A comparison of minimum direct gap, mean nearest-neighbour distance and lattice parameter c among crystals of space group R-3c

This screening covered 10 crystals of space group R-3c. Their minimum direct gap, mean nearest-neighbour distance and lattice parameter c were computed with PBEsol in SIESTA and are collected in the table.

```
crystal  minimum direct gap (eV)  mean nearest-neighbour distance (Å)   c (Å)
NiCO3                        1.5                                1.449  14.399
CdSe3C                       0.6                                2.059  19.802
Lu2O3                        3.9                                2.172  14.706
La2O3                        4.0                                2.389  15.422
LaGaO3                       3.7                                2.068  13.305
LiNbO3                       2.5                                1.984  13.583
Y2O3                         4.5                                2.224  14.909
LiTaO3                       3.3                                1.981  13.583
CdCS3                        1.4                                1.913  18.855
Sc2O3                        4.3                                2.056  14.090
```

Sorting the table by minimum direct gap shows the mean nearest-neighbour distance mostly increasing along with it. Compare LiTaO3 and CdSe3C. The minimum direct gap of LiTaO3 (3.3 eV) is larger than that of CdSe3C (0.6 eV), but the mean nearest-neighbour distance of LiTaO3 (1.981 Å) is smaller than that of CdSe3C (2.059 Å). Likewise, Sc2O3 has a larger minimum direct gap than Lu2O3 (4.3 eV and 3.9 eV), and yet the mean nearest-neighbour distance is smaller for Sc2O3, with 2.056 Å as opposed to 2.172 Å for Lu2O3. The series Sc2O3 4.3 eV, Y2O3 4.5 eV, La2O3 4.0 eV shows no steady trend in minimum direct gap down the group. At the two ends of the minimum direct gap range stand Y2O3, at the top with 4.5 eV, and CdSe3C, at the bottom with 0.6 eV. The 3 crystals that contain carbon have a mean minimum direct gap of 1.2 eV, compared with 3.7 eV for the rest.